# Table of ionisation energy and minimum direct gap for single layers

For 6 single layers, the table gives the ionisation energy and minimum direct gap as calculated with revPBE+D3(BJ) using CP2K 2026.2. Relaxation of the crystal structures was done first, with PBE+D3(BJ).

| crystal | ionisation energy (eV) | minimum direct gap (eV) |
|---|---|---|
| SrH4O3 | 5.58 | 5.05 |
| HgSO4 | 7.25 | 2.34 |
| BiSbSe3 | 5.58 | 1.13 |
| BiSb3Te6 | 4.98 | 1.07 |
| BiSb3Te4Se2 | 4.98 | 1.05 |
| Sb2S2O | 4.41 | 0.35 |

Where the minimum direct gap is larger, the ionisation energy is usually higher as well. Compared with HgSO4, SrH4O3 has the larger minimum direct gap (5.05 eV against 2.34 eV) and still the lower ionisation energy (5.58 eV against 7.25 eV). The highest ionisation energy is found for HgSO4 and the lowest for Sb2S2O, with 7.25 eV and 4.41 eV.